The table below lists the bulk modulus and lattice parameter b of 8 crystals of space group P-1 that contain oxygen, calculated with PET-MAD-S 1.6 in UPET.

| crystal | bulk modulus (GPa) | b (Å) |
|---|---|---|
| V2GaInO8 | 139.55 | 5.60 |
| VCdAsO6 | 52.77 | 7.09 |
| HfWSiGeO8 | 262.90 | 5.41 |
| HfSiGePbO8 | 220.74 | 5.52 |
| LuNb4AgO12 | 57.83 | 7.27 |
| LuAgAs4O12 | 42.94 | 6.51 |
| ZrHfSiGeO8 | 242.55 | 5.48 |
| LuTa4AgO12 | 111.17 | 6.98 |

Among these crystals, LuAgAs4O12 has the lowest bulk modulus (42.94 GPa) and HfWSiGeO8 the highest (262.90 GPa). As a rule, the larger the lattice parameter b, the lower the bulk modulus, though not without exceptions. One pair that goes against it is LuNb4AgO12 (lattice parameter b 7.27 Å, bulk modulus 57.83 GPa) and LuAgAs4O12 (lattice parameter b 6.51 Å, bulk modulus 42.94 GPa). LuNb4AgO12 has the larger lattice parameter b, yet its bulk modulus is higher. Take the 3 crystals that contain germanium. Their mean bulk modulus is 242.06 GPa, against 80.85 GPa for the others.

Whether all of these crystals can be made is beyond what such calculations show, and some are only known on paper.